### Computed lattice parameter a, minimum optical phonon frequency and net spin moment per atom across crystals of the CdI2 type

Each of the 9 crystals of the CdI2 type in the table was calculated with rev-vdW-DF2 in VASP 6.6.1, and the columns give the resulting lattice parameter a, minimum optical phonon frequency and net spin moment per atom.

| crystal | a (Å) | min. optical phonon at Γ (cm⁻¹) | net moment per atom (μB) |
|---|---|---|---|
| CuBr2 | 3.699 | 48.04 | 0.3 |
| MnI2 | 4.101 | 63.26 | 1.7 |
| NiI2 | 3.919 | 74.75 | 0.7 |
| CoBr2 | 3.681 | 95.20 | 1.0 |
| NiBr2 | 3.650 | 104.50 | 0.7 |
| MnCl2 | 3.660 | 138.80 | 1.7 |
| CoCl2 | 3.477 | 158.96 | 1.0 |
| NiCl2 | 3.453 | 170.45 | 0.7 |
| CoO2 | 2.806 | 459.37 | 0.2 |

The largest lattice parameter a in the table belongs to MnI2 (4.101 Å), the smallest to CoO2 (2.806 Å). Crystals with a higher minimum optical phonon frequency mostly have a smaller lattice parameter a, though not without exception.

The tendency does not hold for MnI2 and CuBr2. With 63.26 cm⁻¹ against 48.04 cm⁻¹, MnI2 leads in minimum optical phonon frequency, while its lattice parameter a of 4.101 Å is larger than the 3.699 Å of CuBr2. A mean lattice parameter a of 3.321 Å holds for the 3 crystals that contain cobalt, and a mean of 3.747 Å for all others. Replacing one element by the next in its group raises the lattice parameter a at each step: NiCl2 3.453 Å, NiBr2 3.650 Å, NiI2 3.919 Å.